## Table of longitudinal speed of sound, band gap and transverse speed of sound for crystals with the cubic perovskite structure

For 17 crystals with the cubic perovskite structure, the longitudinal speed of sound, band gap and transverse speed of sound were calculated at the PBE level using SIESTA. The results are collected in the following table.

```
crystal  longitudinal speed of sound (km/s)  band gap (eV)  transverse speed of sound (km/s)
YAlO3                                 8.635            2.8                               5.2
HfPbO3                                5.357            2.4                               3.0
RuPbO3                                5.219            0.0                               2.6
SrNbO3                                7.129            0.0                               3.9
TiInO3                                6.814            0.0                               3.5
KZnF3                                 6.064            4.1                               3.3
CaRuO3                                7.141            0.0                               3.7
KMnF3                                 5.935            2.7                               3.1
AgWO3                                 5.841            0.0                               2.7
AlInO3                                6.995            0.0                               3.8
LaAlO3                                7.597            3.5                               4.6
KTaO3                                 7.189            2.0                               4.3
CsMnF3                                4.639            3.4                               2.5
BaTiO3                                7.241            1.7                               4.3
SrHfO3                                6.453            3.7                               3.8
BaTaO3                                5.891            0.0                               3.3
SrZrO3                                7.217            3.2                               4.2
```

Of the crystals in the table, 3 contain fluorine. Their mean band gap is 3.4 eV, against 1.4 eV for the others. Knowing the transverse speed of sound of a crystal in this table says little about its band gap.